## Computed density of states near the Fermi level and change in volume per atom for point defects in crystals that contain germanium

The table gives the density of states near the Fermi level and change in volume per atom calculated for 9 point defects in crystals that contain germanium. The calculations were performed with VASP at the PBEsol level.

| crystal | crystal structure | defect | DOS within 0.4 eV of the Fermi level (states/eV per atom) | change in volume (%) |
|---|---|---|---|---|
| WSiGe | I4mm | Sb-doped, cell of 27 atoms | 0.21 | 2.0 |
| Ge2SnPb | Pmm2 | 25% In | 0.24 | −1.1 |
| Li4ZnAg2Ge | R3m | Ga-doped, cell of 32 atoms | 0.27 | 0.1 |
| Pd2SiGe | Pmn2_1 | 12.5% In | 0.27 | 1.1 |
| Mo2Si3Ge | Amm2 | 16.7% In | 0.27 | 5.5 |
| Ti2Si3Ge | P2 | 25% Nb | 0.29 | 1.0 |
| NiPt3SiGe3 | Pm | 16.7% Pd | 0.29 | −0.3 |
| Ti2Zn3Ge3 | C2/m | 16.7% Ga | 0.38 | 0.1 |
| LaCrGe3 | P6_3/mmc | 25% W | 0.43 | 1.8 |

The density of states near the Fermi level ranges from 0.21 states/eV per atom for Sb-doped WSiGe to 0.43 states/eV per atom for LaCrGe3 with 25% W. The change in volume per atom does not vary in any systematic way with the density of states near the Fermi level for these crystals. A mean density of states near the Fermi level of 0.27 states/eV per atom is obtained for the 5 crystals that contain silicon, and one of 0.33 states/eV per atom for the remaining crystals.